Below are formation energy, volume per atom, maximum atomic spin moment and density of 6 crystals that contain sulfur. None of the values is measured. They were computed in the unnamed code with PBE+D3(BJ).

| crystal | structure | formation energy (eV/atom) | volume per atom (Å³) | max. spin moment of an atom (μB) | density (g/cm³) |
|---|---|---|---|---|---|
| ScVSe2S2 | P3m1 | -0.9837 | 20.0 | 0.778 | 4.4 |
| V3ReS8 | Pmm2 | -0.9718 | 16.5 | 0.566 | 5.0 |
| VSeS | P-6m2 | -0.8422 | 17.9 | 0.690 | 5.0 |
| HfVS4 | P2/m | -1.2637 | 18.8 | 0.944 | 5.3 |
| V2TeSeS2 | P3m1 | -0.7235 | 18.9 | 0.770 | 5.5 |
| TaRe2SnSe3S5 | P3m1 | -0.4106 | 19.8 | 0.177 | 7.5 |

The volume per atom spans from 16.5 Å³ for V3ReS8 to 20.0 Å³ for ScVSe2S2. No clear trend links the volume per atom to the maximum atomic spin moment here.